Let me start with what is in the table: 7 crystals that contain tellurium and their minimum optical phonon frequency, Young's modulus and elastic constant C44, each value from a LAMMPS calculation with bond-order.

| crystal | structure | min. optical phonon at Γ (cm⁻¹) | Young's modulus (GPa) | C44 (GPa) |
|---|---|---|---|---|
| CdTe | wurtzite | 46.51 | 41 | 14 |
| Cd5Te4Se | R3m | 27.72 | 44 | 15 |
| ZnCd4Te5 | R3m | 27.84 | 45 | 16 |
| Cd2TeSe | P3m1 | 55.91 | 47 | 19 |
| ZnCdTe2 | P3m1 | 62.19 | 50 | 21 |
| Zn4CdTe5 | R3m | 32.39 | 51 | 20 |
| ZnTe | wurtzite | 58.82 | 57 | 19 |

Of all the crystals here, ZnCdTe2 gives the highest elastic constant C44, 21 GPa, and CdTe the lowest elastic constant C44, 14 GPa. There's a trend here: go to a higher Young's modulus and the elastic constant C44 tends to be higher too. Take ZnTe and ZnCdTe2, though. The Young's modulus of ZnTe is higher, 57 GPa to 50 GPa, but its elastic constant C44, at 19 GPa, is lower than the 21 GPa of ZnCdTe2. If we take just the 4 crystals that contain zinc, their elastic constant C44 averages 19 GPa, against 16 GPa for the other crystals.